The table lists the maximum shift of a host atom and defect formation energy of 12 fluorine interstitials in crystals that contain oxygen, calculated with SevenNet-l3i5+D3(BJ) in SevenNet 0.13.0.

| crystal | crystal structure | defect | max. shift of a host atom (Å) | defect formation energy (eV) |
|---|---|---|---|---|
| GeSn3O8 | Pmmm | F interstitial, cell of 25 atoms | 0.995 | 0.899 |
| InHO2 | Pmn2_1 | F interstitial, cell of 33 atoms | 0.478 | 0.823 |
| ZrHfTiGeO8 | I-4 | F interstitial, cell of 25 atoms | 0.619 | 0.808 |
| ZrHf2GeO8 | I-42m | F interstitial, cell of 25 atoms | 0.389 | 0.763 |
| GeO2 | P3_221 | F interstitial, cell of 28 atoms | 0.610 | 0.121 |
| ZnO | zinc blende | F interstitial, cell of 33 atoms | 0.147 | −0.196 |
| LiIO3 | P6_3 | F interstitial, cell of 31 atoms | 1.503 | −0.233 |
| TiSi2O6 | C222 | F interstitial, cell of 37 atoms | 0.628 | −0.734 |
| HfZnO3 | R32 | F interstitial, cell of 41 atoms | 0.921 | −0.815 |
| AlCuO2 | P6_3/mmc | F interstitial, cell of 33 atoms | 0.258 | −0.948 |
| ScZnInO4 | R3m | F interstitial, cell of 29 atoms | 0.253 | −1.803 |
| LiBiO2 | Pmm2 | F interstitial, +4.5% biaxial strain in the (100) plane, cell of 33 atoms | 1.899 | −3.763 |

At 0.899 eV, the defect formation energy of the F interstitial in GeSn3O8 is the highest in the set. The F interstitial in LiBiO2 has the lowest, −3.763 eV. Across the table, the defect formation energy and the maximum shift of a host atom vary without a clear connection.

Defect energies refer to neutral defects, with atoms exchanged with the pure elements.